Data set of crystals of space group P-42m that contain oxygen: lattice parameter a, formation energy and density

The lattice parameter a, formation energy and density listed here for 9 crystals of space group P-42m that contain oxygen are calculated values. We obtained them with SevenNet-0 in SevenNet. The mean atomic mass is included for reference. It follows from the formula and involves no calculation of the crystal.

```
crystal        a (Å)  formation energy (eV/atom)  density (g/cm³)  mean atomic mass (u)
ZrHf2SnO8      5.118                     -2.9916             8.34                    58
InAgO          5.110                     -0.3574             6.32                    80
Zr2HfGeO8      5.122                     -2.9933             6.99                    47
LiAgO          4.528                     -0.8652             4.71                    44
MgZn2CdO4      4.769                     -1.6323             5.11                    41
NaCa2LaTi4O12  5.443                     -3.1164             4.45                    31
HfSn3O8        5.103                     -2.0368             7.76                    55
Zr3HfO8        5.135                     -3.3853             6.91                    48
CaMgZn2O4      4.854                     -2.0615             3.93                    32
```

As a rule, the formation energy is lower where the lattice parameter a is larger. This is a tendency, not a strict law. InAgO and MgZn2CdO4 go against this tendency. InAgO has the larger lattice parameter a of the two (5.110 Å against 4.769 Å), yet its formation energy (-0.3574 eV/atom) is higher than that of MgZn2CdO4 (-1.6323 eV/atom). The largest lattice parameter a here is that of NaCa2LaTi4O12, 5.443 Å, and the smallest is that of LiAgO, 4.528 Å. The lattice parameter a is almost the same for ZrHf2SnO8 (5.118 Å) and InAgO (5.110 Å), yet the formation energy differs clearly, -2.9916 eV/atom against -0.3574 eV/atom.